The following table gathers calculated values of the ionisation energy, electron affinity and band gap for 12 sheets that contain sulfur. All of them come from LDA calculations carried out in Quantum ESPRESSO. The crystal structures had been relaxed beforehand with r2SCAN+D3(BJ).

```
crystal                   form  ionisation energy (eV)  electron affinity (eV)  band gap (eV)
ZrHfS4                2 layers                    6.55                   5.543           1.01
ZrS2                  5 layers                    6.51                   5.636           0.87
Hf2TiS6               2 layers                    6.35                   5.849           0.50
Bi2S3                 3 layers                    6.31                   5.648           0.66
InS                   3 layers                    6.16                   5.121           1.04
GaS        parallel, S over Ga                    6.12                   4.132           1.99
TiZnAs2S8             2 layers                    6.07                   5.750           0.32
NbSeSBr2              2 layers                    5.68                   4.646           1.03
MoS2                  5 layers                    5.51                   4.592           0.92
MoSeS                 2 layers                    5.49                   4.329           1.16
WMoSe2S2              3 layers                    5.34                   4.356           0.98
WMoTe2S2              2 layers                    5.20                   4.129           1.07
```

There is a general tendency for the ionisation energy to be higher where the electron affinity is larger. One exception is TiZnAs2S8: its electron affinity of 5.750 eV is larger than that of ZrHfS4 (5.543 eV), but its ionisation energy, 6.07 eV, is lower than the 6.55 eV of ZrHfS4.

The pair of MoS2 and GaS also runs against the trend. The electron affinity of MoS2 is larger, at 4.592 eV compared with 4.132 eV for GaS, but its ionisation energy of 5.51 eV is lower than the 6.12 eV found for GaS. The ionisation energy is highest for ZrHfS4 (6.55 eV) and lowest for WMoTe2S2 (5.20 eV). The 4 crystals that contain molybdenum have a mean ionisation energy of 5.38 eV, the others one of 6.22 eV.